Let's start with the table. It has 9 titanium-doped crystals, and the substitution energy, density of states near the Fermi level, distance to the site's neighbours and change in volume per atom for each come from calculations with PBE in GPAW.

```
crystal   crystal structure                                                                defect  substitution energy (eV)  DOS within 0.4 eV of the Fermi level (states/eV per atom)  mean distance to neighbours (Å)  change in volume (%)
Hf2Cu                I4/mmm                                            Ti-doped, cell of 27 atoms                      0.19                                                        0.6                            2.992                −0.955
Ta                      bcc                                            Ti-doped, cell of 32 atoms                      0.16                                                        1.3                            2.875                −0.234
NbCo2           cubic Laves                                            Ti-doped, cell of 24 atoms                     −0.41                                                        1.6                            2.809                −0.378
ScVSi2S2               P4mm                                            Ti-doped, cell of 24 atoms                     −1.43                                                        0.4                            2.638                 0.969
VB2                  P6/mmm                                            Ti-doped, cell of 24 atoms                     −0.92                                                        0.4                            2.322                 1.015
Hf4C3N                Pm-3m                                            Ti-doped, cell of 32 atoms                      0.43                                                        0.2                            2.269                −1.129
HfTaNbC3               P3m1                                            Ti-doped, cell of 24 atoms                     −0.63                                                        0.3                            2.234                −0.650
NbC                  I4/mmm  Ti-doped, +0.75% biaxial strain in the (001) plane, cell of 32 atoms                     −0.57                                                        0.4                            2.223                −0.311
TaNb2C3               P-3m1                                            Ti-doped, cell of 24 atoms                     −0.72                                                        0.4                            2.217                −0.708
```

The substitution energy spans from −1.43 eV for Ti-doped ScVSi2S2 up to 0.43 eV for Ti-doped Hf4C3N. A crystal with a higher substitution energy here usually has a smaller change in volume per atom, though it isn't a strict rule. Not every crystal fits, though. Ti-doped Ta has a substitution energy of 0.16 eV against −0.72 eV for Ti-doped TaNb2C3, but its change in volume per atom, at −0.234 %, is larger than the −0.708 % of Ti-doped TaNb2C3. Averaged over the 3 crystals that contain hafnium, the substitution energy is 0.00 eV, while the others come to −0.65 eV. The defects are neutral, and their energies are for atoms exchanged with the pure elements.